The table below collects the band gap, electron affinity and surface energy of 11 films that contain sodium, all of them calculated with PBEsol in GPAW 26.7.0.

```
crystal         crystal structure    film  band gap (eV)  electron affinity (eV)  surface energy (J/m²)
Na5Br2Cl3(100)               C2/m   9.1 Å          4.394                    2.03                   0.22
NaH(001)                rock salt  21.5 Å          3.252                    0.89                   0.23
Na3SbSe4(001)               I-43m  14.8 Å          1.105                    4.54                   0.24
NaAgO(110)                 I4/mmm   6.6 Å          1.548                    2.41                   0.33
NaInSe2(11-20)               R-3m   5.9 Å          0.958                    3.73                   0.49
NaZnP(100)                 P4/nmm  12.0 Å          0.757                    2.96                   0.59
NaNbO3(11-20)                 R3c   5.5 Å          3.322                    2.50                   0.75
NaLi2H3(10-10)              P-3m1  13.1 Å          2.747                    1.31                   0.75
NaSnN(11-20)               P6_3mc   6.6 Å          0.776                    2.66                   0.88
Na2ZnGeO4(010)             C222_1   7.7 Å          2.400                    2.51                   1.06
Na2ZnSnO4(010)               C2/m   7.9 Å          0.665                    3.81                   1.33
```

Of the crystals listed, Na5Br2Cl3(100) has the largest band gap, 4.394 eV, and Na2ZnSnO4(010) the smallest, at 0.665 eV. The band gap and the electron affinity tend to run in opposite directions: where the band gap is larger, the electron affinity is mostly smaller. A departure from this tendency is seen for Na3SbSe4(001) and NaZnP(100). Of the two, Na3SbSe4(001) has the larger band gap, 1.105 eV compared with 0.757 eV, whereas its electron affinity, 4.54 eV, is larger than the 2.96 eV of NaZnP(100).